For 10 germanium vacancies in crystals that contain nitrogen, maximum shift of a host atom, defect formation energy and outward shift of the neighbours were calculated with PET-OMat-S, using UPET 0.3.1.

| crystal | crystal structure | defect | max. shift of a host atom (Å) | defect formation energy (eV) | mean outward shift of neighbours (Å) |
|---|---|---|---|---|---|
| Zr3Ge3N8 | R3 | Ge vacancy, cell of 27 atoms | 0.967 | 6.207 | 0.5 |
| Ge2SiN4 | I-42d | Ge vacancy, cell of 27 atoms | 0.131 | 7.839 | 0.1 |
| Ge3N4 | Fd-3m | Ge vacancy (4-fold site), cell of 27 atoms | 0.304 | 7.637 | 0.3 |
| SiGeN2O | Cm | Ge vacancy, cell of 29 atoms | 0.372 | 9.807 | 0.0 |
| SiGe5N8 | Pm | Ge vacancy (site 3 of 5), cell of 27 atoms | 0.121 | 8.868 | 0.0 |
| Hf3Ge3N8 | Imm2 | Ge vacancy (5-fold site), cell of 27 atoms | 0.755 | 3.191 | 0.6 |
| Ge5SnN8 | Pm | Ge vacancy (site 1 of 5), cell of 27 atoms | 0.179 | 8.642 | 0.0 |
| Mg2SiGeN4 | P2_1 | Ge vacancy, cell of 31 atoms | 0.301 | 8.597 | 0.2 |
| Ge4SN4O | Cm | Ge vacancy (4-fold site), cell of 29 atoms | 0.352 | 9.323 | 0.1 |
| Si2GeN4 | P2_1/m | Ge vacancy, cell of 27 atoms | 0.177 | 8.769 | 0.1 |

Where the outward shift of the neighbours is larger, the defect formation energy is usually lower. An exception: the Ge vacancy in Ge4SN4O has a larger outward shift of the neighbours than the Ge vacancy in Ge5SnN8 (0.1 Å against 0.0 Å), while its defect formation energy is higher (9.323 eV against 8.642 eV). Averaged over the 5 crystals that contain silicon, the outward shift of the neighbours is 0.1 Å. The remaining crystals average 0.3 Å. The defects carry no charge. Atoms removed or added are exchanged with the pure elements.